This table gives change in volume per atom and density of states near the Fermi level for 13 point defects in crystals that contain oxygen. The values are not measured. They were calculated with r2SCAN, using the unnamed code.

| crystal | crystal structure | defect | change in volume (%) | DOS within 0.4 eV of the Fermi level (states/eV per atom) |
|---|---|---|---|---|
| Sr2VO4 | I4/mmm | Bi-doped, cell of 35 atoms | 6.7 | 0.202 |
| TiW2MoO8 | Cm | 12.5% N | 5.1 | 0.163 |
| Sr2RuO4 | I4/mmm | Bi-doped, cell of 35 atoms | 4.1 | 0.377 |
| IrO2 | rutile | 12.5% C | 1.7 | 0.428 |
| Sr2TiNbO6 | P4/mmm | Sn-doped, cell of 40 atoms | 1.6 | 0.230 |
| LiInO | P4/mmm | N-doped, cell of 24 atoms | 1.0 | 0.193 |
| ZnCdO2 | R-3m | Au-doped, cell of 28 atoms | 0.9 | 0.107 |
| SrNb2PbO6 | Fm-3m | Tl-doped, cell of 40 atoms | -0.1 | 0.288 |
| NbO | Pm-3m | 4.17% W | -0.4 | 0.407 |
| Ca3InO | Pm-3m | 16.7% Na | -0.4 | 0.461 |
| MgCu2O3 | Pmmn | 16.7% C | -0.6 | 0.329 |
| BaRu2O6 | P-31m | Co-doped, cell of 27 atoms | -1.3 | 0.176 |
| SrCu2O3 | Pmmn | Y-doped, cell of 48 atoms | -1.5 | 0.308 |

Among these crystals, the change in volume per atom ranges from -1.5 % for Y-doped SrCu2O3 to 6.7 % for Bi-doped Sr2VO4. In this table, the change in volume per atom and the density of states near the Fermi level show no clear relation.